## Table of density of states near the Fermi level, formation energy, density and lattice parameter a for crystals of space group Pnnm

For 10 crystals of space group Pnnm, I computed the density of states near the Fermi level, formation energy, density and lattice parameter a with GPAW 26.7.0 at the PBEsol level, and the results are collected in the following table.

| crystal | DOS within 0.2 eV of the Fermi level (states/eV per atom) | formation energy (eV/atom) | density (g/cm³) | a (Å) |
|---|---|---|---|---|
| CuAuSn2 | 0.324 | -0.15 | 10.1 | 5.248 |
| CuPtGe2 | 0.338 | -0.26 | 10.5 | 5.142 |
| HfMoN2 | 0.425 | -1.08 | 11.7 | 5.036 |
| NbMoN2 | 0.441 | -0.94 | 8.9 | 4.928 |
| TiMoN2 | 0.396 | -1.17 | 7.4 | 4.881 |
| CoCuGe2 | 0.529 | -0.10 | 7.9 | 4.872 |
| VMoN2 | 0.479 | -0.92 | 7.9 | 4.816 |
| IrS2 | 0.781 | -0.43 | 8.7 | 4.780 |
| NiAs2 | 0.408 | -0.30 | 7.2 | 4.724 |
| Cu2C | 0.475 | 0.89 | 7.3 | 4.126 |

As a tendency, the density and the lattice parameter a rise together: the crystals whose density is higher are mostly those whose lattice parameter a is larger. IrS2 does not fit this tendency: its density is higher than that of TiMoN2 (8.7 g/cm³ against 7.4 g/cm³), yet its lattice parameter a is smaller (4.780 Å against 4.881 Å). At 11.7 g/cm³, the density of HfMoN2 is the highest in the set. The lowest density belongs to NiAs2, with 7.2 g/cm³.